For 9 crystals that contain nickel the table gives bulk modulus, volume per atom, density and formation energy. The numbers were calculated with PET-OMat-S, run in UPET.

| crystal | structure | bulk modulus (GPa) | volume per atom (Å³) | density (g/cm³) | formation energy (eV/atom) |
|---|---|---|---|---|---|
| Zr2NiPtGe2 | P-4m2 | 139.83 | 18.470 | 8.713 | -0.875 |
| Zn5Ni4Pt | C2/m | 151.91 | 12.617 | 9.959 | -0.312 |
| Fe3NiB2 | Cmcm | 230.68 | 8.961 | 7.655 | -0.279 |
| VNiSi4 | R-3m | 132.08 | 14.151 | 4.341 | -0.223 |
| NbZnNi2 | P4/mmm | 166.30 | 13.226 | 8.653 | -0.218 |
| Fe12CoNiPt2 | I4/mmm | 163.55 | 12.346 | 9.902 | -0.038 |
| ZnNi4Pb | P-6m2 | 136.87 | 13.489 | 10.409 | 0.112 |
| FeNiAu2 | P4/mmm | 148.33 | 14.785 | 14.277 | 0.129 |
| CoNi8Ru3 | Pmmm | 198.61 | 11.667 | 9.864 | 0.152 |

Fe3NiB2 has the highest bulk modulus in the table, 230.68 GPa, while VNiSi4 has the lowest, 132.08 GPa. Crystals with a higher bulk modulus tend to have a smaller volume per atom, though not in every case. Zr2NiPtGe2 breaks this: its bulk modulus is higher than that of VNiSi4, 139.83 GPa against 132.08 GPa, yet its volume per atom is larger, 18.470 Å³ against 14.151 Å³.